**Antimony-doped crystals: distance to the site's neighbours, change in volume per atom and maximum gap near the Fermi level**

The table lists distance to the site's neighbours, change in volume per atom and maximum gap near the Fermi level for 15 antimony-doped crystals. All values were calculated with r2SCAN in the unnamed plane-wave code.

| crystal | crystal structure | defect | mean distance to neighbours (Å) | change in volume (%) | max. gap near the Fermi level (eV) |
|---|---|---|---|---|---|
| Al4C3 | R-3m | Sb-doped, cell of 63 atoms | 2.442 | 3.96 | 1.073 |
| Si3SnO8 | P2/m | Sb-doped, cell of 48 atoms | 2.062 | 3.89 | 2.813 |
| LiGe2N3 | Cmc2_1 | Sb-doped, cell of 36 atoms | 2.077 | 2.73 | 1.997 |
| Si4GeC5 | R3m | Sb-doped, cell of 40 atoms | 2.070 | 2.31 | 1.891 |
| NaCrSe2 | R-3m | Sb-doped, cell of 28 atoms | 2.709 | 1.86 | 0.718 |
| SnO2 | Pbcn | Sb-doped, cell of 24 atoms | 2.039 | 1.74 | 1.546 |
| SiGe | R-3m | Sb-doped, cell of 28 atoms | 2.601 | 1.54 | 0.646 |
| In2CdTe4 | I-4 | Sb-doped, cell of 35 atoms | 3.014 | 1.21 | 1.206 |
| Cd5HgSe5S | R3 | Sb-doped, cell of 48 atoms | 2.800 | 0.91 | 0.329 |
| Sn3Pb3Se5S | P3m1 | Sb-doped, cell of 48 atoms | 2.909 | 0.21 | 0.296 |
| Ga2CuAgTe2Se2 | C2 | Sb-doped, cell of 40 atoms | 2.600 | -0.09 | 0.438 |
| MgHg3Te4 | I-42m | Sb-doped, cell of 32 atoms | 2.749 | -0.29 | 0.335 |
| Sr2ZnBiP | P2_1/m | Sb-doped, cell of 30 atoms | 2.662 | -0.53 | 0.641 |
| Pb4TeSe3 | Cmmm | Sb-doped, cell of 32 atoms | 3.123 | -0.76 | 0.343 |
| Ti3PbO7 | P2_1/m | Sb-doped, cell of 44 atoms | 2.276 | -0.81 | 2.461 |

The largest distance to the site's neighbours belongs to Sb-doped Pb4TeSe3 (3.123 Å). The smallest distance to the site's neighbours belongs to Sb-doped SnO2 (2.039 Å). Crystals with a larger maximum gap near the Fermi level mostly have a smaller distance to the site's neighbours. The trend is not strict. Sb-doped In2CdTe4 goes against this. Its maximum gap near the Fermi level is larger than that of Sb-doped Ga2CuAgTe2Se2, 1.206 eV against 0.438 eV. Yet its distance to the site's neighbours is larger: 3.014 Å against 2.600 Å.